The table lists the minimum optical phonon frequency, elastic constant C44 and elastic constant C13 of 13 crystals that contain tantalum, calculated with MACE-MPA-0 in MACE.

<table>
<tr><th>crystal</th><th>structure</th><th>min. optical phonon at Γ (cm⁻¹)</th><th>C44 (GPa)</th><th>C13 (GPa)</th></tr>
<tr><td>Ta2RuW</td><td>P4/mmm</td><td>110</td><td>104.39</td><td>191.15</td></tr>
<tr><td>HfTa3C2</td><td>P6_3/mmc</td><td>19</td><td>34.83</td><td>163.23</td></tr>
<tr><td>HfTa4NbC2N4</td><td>P3m1</td><td>44</td><td>70.71</td><td>166.71</td></tr>
<tr><td>TiTa2VC4</td><td>P4/mmm</td><td>126</td><td>180.74</td><td>137.23</td></tr>
<tr><td>TaSi4C5</td><td>P3m1</td><td>83</td><td>85.68</td><td>101.13</td></tr>
<tr><td>TaNbCo4</td><td>R-3m</td><td>69</td><td>71.64</td><td>183.17</td></tr>
<tr><td>ScTaSi2O8</td><td>I-4m2</td><td>152</td><td>86.80</td><td>134.89</td></tr>
<tr><td>TiTaNb2</td><td>P4mm</td><td>92</td><td>6.83</td><td>123.62</td></tr>
<tr><td>HfTaSi2</td><td>P4/mmm</td><td>58</td><td>39.53</td><td>22.31</td></tr>
<tr><td>ScTaO4</td><td>I-4m2</td><td>93</td><td>40.73</td><td>116.38</td></tr>
<tr><td>Ta2Al3Ni</td><td>R-3m</td><td>102</td><td>108.51</td><td>106.66</td></tr>
<tr><td>Ta2AsP</td><td>P-6m2</td><td>96</td><td>149.52</td><td>130.51</td></tr>
<tr><td>CaTa2Pb2</td><td>P4/nmm</td><td>38</td><td>42.11</td><td>61.69</td></tr>
</table>

The minimum optical phonon frequency ranges from 19 cm⁻¹ for HfTa3C2 to 152 cm⁻¹ for ScTaSi2O8. Crystals with a higher minimum optical phonon frequency mostly have a higher elastic constant C44 as well. Compare TiTaNb2 with HfTa4NbC2N4: the minimum optical phonon frequency is 92 cm⁻¹ for TiTaNb2 and 44 cm⁻¹ for HfTa4NbC2N4, while the elastic constant C44 is 6.83 GPa and 70.71 GPa. So the crystal with the higher minimum optical phonon frequency here has the lower elastic constant C44. ScTaSi2O8 and Ta2AsP also break the tendency: ScTaSi2O8 has the higher minimum optical phonon frequency, 152 cm⁻¹ against 96 cm⁻¹, but its elastic constant C44 of 86.80 GPa is lower than the 149.52 GPa of Ta2AsP. Splitting the table, we find a mean minimum optical phonon frequency of 40 cm⁻¹ for the 3 crystals that contain hafnium and of 96 cm⁻¹ for all others.